The density and volume per atom shown here for 9 crystals of two elements were obtained by calculation, with rev-vdW-DF2 as the method and VASP as the program. The mean atomic mass is not a calculated result. It follows directly from the formula.

| crystal | structure | mean atomic mass (u) | density (g/cm³) | volume per atom (Å³) |
|---|---|---|---|---|
| PbSe | I4/mmm | 143 | 8.1 | 29.3 |
| NiTe | R-3m | 93 | 7.8 | 19.8 |
| Ti2Pd | I4/mmm | 67 | 7.1 | 15.8 |
| Nb2Mo3 | C2/m | 95 | 9.6 | 16.4 |
| FeBr2 | CdI2 type | 72 | 4.9 | 24.2 |
| Sb2Se3 | P-3m1 | 96 | 5.7 | 27.8 |
| Fe7Ru | P-6m2 | 61 | 9.7 | 10.5 |
| CuSe | zinc blende | 71 | 5.8 | 20.5 |
| SiGe2 | I4/mmm | 58 | 5.2 | 18.6 |

Of all the crystals listed, PbSe has the largest volume per atom (29.3 Å³) and Fe7Ru the smallest (10.5 Å³). On the whole, crystals with a larger volume per atom also have a higher mean atomic mass, though the pattern is not without exceptions. CuSe does not fit this tendency: its volume per atom is larger than that of Nb2Mo3 (20.5 Å³ against 16.4 Å³), yet its mean atomic mass is lower (71 u against 95 u). If we separate out the 3 crystals that contain selenium, their mean volume per atom is 25.9 Å³, against 17.6 Å³ for the rest.